Notes on volume per atom, minimum optical phonon frequency and maximum zone-centre phonon frequency without LO shift of crystals of three elements

For 10 crystals of three elements I calculated the volume per atom, minimum optical phonon frequency and maximum zone-centre phonon frequency without LO shift with PET-OMAD-S, using UPET 0.3.1. The results are in the table. Mean atomic mass is taken from the formula and is not an output of the runs.

```
crystal   structure  volume per atom (Å³)  min. optical phonon at Γ (cm⁻¹)  mean atomic mass (u)  max. phonon at Γ, no LO shift (cm⁻¹)
Hg5Te4S        Imm2                32.534                            12.96                154.54                                238.25
Ge2SnPb         R3m                30.101                            16.27                117.79                                213.35
CaMoSe4      I4_1/a                26.253                            20.55                 75.32                                343.39
LaMg4Si3     P4/mmm                20.969                            94.75                 40.05                                415.43
Al5AsP4        Imm2                20.917                            83.79                 33.37                                439.35
Na2CuCl3      P-3m1                19.465                           −25.59                 35.98                                255.27
WSiAs        P4/nmm                15.131                           106.02                 95.62                                458.26
Al4NiPt3         R3                13.883                            94.04                 93.98                                362.84
MoGeO4        I-4m2                11.763                           162.45                 38.76                                697.86
Si3GeC4        P3m1                10.728                           143.67                 25.62                                881.22
```

As a rule in this table, a higher maximum zone-centre phonon frequency without LO shift goes together with a higher minimum optical phonon frequency. An exception is Na2CuCl3: its maximum zone-centre phonon frequency without LO shift is higher than that of Ge2SnPb (255.27 cm⁻¹ against 213.35 cm⁻¹), yet its minimum optical phonon frequency is lower (−25.59 cm⁻¹ against 16.27 cm⁻¹). MoGeO4 has the highest minimum optical phonon frequency in the table, 162.45 cm⁻¹, and Na2CuCl3 has the lowest minimum optical phonon frequency, −25.59 cm⁻¹. Averaged over the 3 crystals that contain silicon, the minimum optical phonon frequency is 114.81 cm⁻¹. For the rest it is 52.07 cm⁻¹. Reading the phonon table: any frequency given with a minus sign is really an imaginary one. A structure with such a mode is not stable in this form.